For 9 crystals that contain zirconium, transverse speed of sound, mean nearest-neighbour distance and Young's modulus were calculated with PBEsol in the unnamed plane-wave code and are tabulated below. The mean atomic mass is taken from the formula rather than computed.

```json
[
  {"crystal": "ZrW (Cmmm)", "transverse speed of sound (km/s)": 1.964, "mean nearest-neighbour distance (Å)": 2.850, "mean atomic mass (u)": 137.53, "Young's modulus (GPa)": 135.03},
  {"crystal": "ZrO2 (I4/m)", "transverse speed of sound (km/s)": 2.853, "mean nearest-neighbour distance (Å)": 1.989, "mean atomic mass (u)": 41.07, "Young's modulus (GPa)": 104.38},
  {"crystal": "Zr2TiN (P6_3/mmc)", "transverse speed of sound (km/s)": 3.358, "mean nearest-neighbour distance (Å)": 2.451, "mean atomic mass (u)": 61.08, "Young's modulus (GPa)": 180.12},
  {"crystal": "ZrCo2 (cubic Laves)", "transverse speed of sound (km/s)": 3.371, "mean nearest-neighbour distance (Å)": 2.543, "mean atomic mass (u)": 69.70, "Young's modulus (GPa)": 259.21},
  {"crystal": "Zr2Nb2CN (P4mm)", "transverse speed of sound (km/s)": 3.389, "mean nearest-neighbour distance (Å)": 2.202, "mean atomic mass (u)": 65.71, "Young's modulus (GPa)": 222.52},
  {"crystal": "Zr2HfAlN (Cmcm)", "transverse speed of sound (km/s)": 3.470, "mean nearest-neighbour distance (Å)": 2.367, "mean atomic mass (u)": 80.39, "Young's modulus (GPa)": 235.80},
  {"crystal": "ZrHf2TiC2N2 (P4/mmm)", "transverse speed of sound (km/s)": 4.445, "mean nearest-neighbour distance (Å)": 2.186, "mean atomic mass (u)": 68.51, "Young's modulus (GPa)": 470.00},
  {"crystal": "ZrGe2O6 (P-31m)", "transverse speed of sound (km/s)": 4.486, "mean nearest-neighbour distance (Å)": 1.921, "mean atomic mass (u)": 36.94, "Young's modulus (GPa)": 301.04},
  {"crystal": "Zr2TiNbN4 (P-6m2)", "transverse speed of sound (km/s)": 4.587, "mean nearest-neighbour distance (Å)": 2.188, "mean atomic mass (u)": 47.41, "Young's modulus (GPa)": 390.03}
]
```

Values of transverse speed of sound run from 1.964 km/s (ZrW) up to 4.587 km/s (Zr2TiNbN4). Broadly, a crystal with a higher Young's modulus also has a higher transverse speed of sound.

This does not hold for ZrW and ZrO2. Although ZrW has the higher Young's modulus (135.03 GPa against 104.38 GPa), its transverse speed of sound of 1.964 km/s is lower than the 2.853 km/s of ZrO2. The 3 crystals that contain titanium have a mean transverse speed of sound of 4.130 km/s, the others one of 3.256 km/s.